Point defects in crystals that contain molybdenum and their distance to the site's neighbours, change in volume per atom and substitution energy

We calculate the distance to the site's neighbours, change in volume per atom and substitution energy of 13 point defects in crystals that contain molybdenum with rev-vdW-DF2 in VASP 6.6.1, and the following table reports the results.

```
crystal     crystal structure                      defect  mean distance to neighbours (Å)  change in volume (%)  substitution energy (eV)
WMoTeSe3                 P3m1  Ta-doped, cell of 24 atoms                            2.663                 0.592                     -0.56
WMoTe2S2                P-6m2  Nb-doped, cell of 24 atoms                            2.751                 0.199                     -0.37
ReW2MoSe8                Pmm2  Cl-doped, cell of 24 atoms                            2.501                -1.274                      0.74
WMo3Te6Se2               P3m1  Br-doped, cell of 36 atoms                            2.698                -0.133                      0.95
Mo2Se3S                  P3m1  Br-doped, cell of 24 atoms                            2.651                 0.136                      0.99
W2Mo2Te3S5               P3m1  Bi-doped, cell of 36 atoms                            2.928                 0.069                      1.17
MoSe2                     R3m  As-doped, cell of 36 atoms                            2.556                -1.351                      1.36
NbMoSe2S2                P3m1  Sb-doped, cell of 24 atoms                            2.946                 0.739                      1.47
WMo3S8                   Pmm2  Br-doped, cell of 24 atoms                            2.646                 1.231                      1.51
MoTe2                P6_3/mmc  Ir-doped, cell of 24 atoms                            2.719                 0.638                      1.57
Mo4Te7S                  P3m1  Sn-doped, cell of 36 atoms                            2.868                 2.877                      2.47
NbMoTe2Se2              P-6m2  Sb-doped, cell of 24 atoms                            2.794                 3.627                      3.27
NbMoSe3S                 P3m1  In-doped, cell of 36 atoms                            2.773                 2.073                      3.76
```

A larger change in volume per atom tends to go with a higher substitution energy in this table. One exception concerns Ta-doped WMoTeSe3 and As-doped MoSe2: Ta-doped WMoTeSe3 has the larger change in volume per atom, 0.592 % compared with -1.351 %, but its substitution energy, -0.56 eV, is lower than the 1.36 eV of As-doped MoSe2. In-doped NbMoSe3S shows the highest substitution energy in the table (3.76 eV), while Ta-doped WMoTeSe3 shows the lowest (-0.56 eV).

Throughout, the defects are neutral, and the pure elements serve as the reference for the atoms that are exchanged.